Results for silicon-doped crystals: maximum gap near the Fermi level and change in volume per atom

For 16 silicon-doped crystals, the maximum gap near the Fermi level and change in volume per atom were calculated with PBEsol using VASP 6.6.1. The results are tabulated below.

```
crystal,crystal structure,defect,max. gap near the Fermi level (eV),change in volume (%)
GaAlSb2,P3m1,"Si-doped, cell of 36 atoms",0.25,-1.53
Al3GaBiSb3,Pmm2,"Si-doped, cell of 32 atoms",0.32,0.67
Al5Sb4As,R3m,"Si-doped, cell of 40 atoms",0.35,-1.32
Al2B3P5,Cm,"Si-doped, cell of 30 atoms",0.43,2.60
Al2SbAs,C222,"Si-doped, cell of 24 atoms",0.57,-0.45
AlInAs2,Cm,"Si-doped, cell of 24 atoms",0.57,-1.73
BeTe,zinc blende,"Si-doped, cell of 54 atoms",0.63,1.74
Al2GaBP4,Pmm2,"Si-doped, cell of 32 atoms",0.64,2.38
Al4GaSb5,Imm2,"Si-doped, cell of 30 atoms",0.95,-1.79
AlP,Imm2,"Si-doped, −1% biaxial strain in the (110) plane, cell of 32 atoms",0.99,0.59
AlGa3In2N6,Cm,"Si-doped, cell of 24 atoms",1.38,-3.35
VPO5,C2/m,"Si-doped, cell of 28 atoms",1.76,2.15
Sc2AlIn3N6,Pm,"Si-doped, cell of 24 atoms",1.79,-0.27
NbAsO5,P4/nmm,"Si-doped, cell of 28 atoms",3.29,-1.32
Al2O3,C2/m,"Si-doped, cell of 30 atoms",4.11,1.03
K2GeF6,P-3m1,"Si-doped, cell of 54 atoms",5.94,-0.78
```

The maximum gap near the Fermi level and the change in volume per atom did not follow each other in any clear way here. The largest change in volume per atom in the table was found for Si-doped Al2B3P5, at 2.60 %. The smallest change in volume per atom was that of Si-doped AlGa3In2N6, at -3.35 %. Although the maximum gap near the Fermi level was almost equal for Si-doped VPO5 and Si-doped Sc2AlIn3N6 (1.76 eV, 1.79 eV), the change in volume per atom was 2.15 % for Si-doped VPO5 and -0.27 % for Si-doped Sc2AlIn3N6.